For 8 crystals that contain gold, the table gives the bulk modulus, elastic constant C44, Poisson's ratio and density as calculated with SevenNet-0 in SevenNet 0.13.0.

```
crystal,structure,bulk modulus (GPa),C44 (GPa),Poisson's ratio,density (g/cm³)
MgAuSn,P6_3mc,55.2,13.5,0.43,8.2
ScGaAu2Se4,P-3m1,52.6,2.5,0.40,6.5
Mg2CdAu,Heusler,64.0,20.4,0.44,7.7
AuBi2,fluorite,66.3,7.8,0.43,11.6
InAu2Pd,I-4m2,128.1,15.3,0.45,14.2
InAgAu2,I-4m2,101.6,1.9,0.48,13.5
Cu5Au3Sb8,P-3m1,82.3,11.5,0.43,9.2
TiAu8,I4/mmm,140.9,11.2,0.46,16.8
```

The Poisson's ratio ranges from 0.40 for ScGaAu2Se4 to 0.48 for InAgAu2. In most cases, a crystal whose bulk modulus is higher also has a higher Poisson's ratio. Cu5Au3Sb8 and Mg2CdAu run against this tendency. Cu5Au3Sb8 has the higher bulk modulus, 82.3 GPa against 64.0 GPa, but its Poisson's ratio, 0.43, is lower than the 0.44 of Mg2CdAu.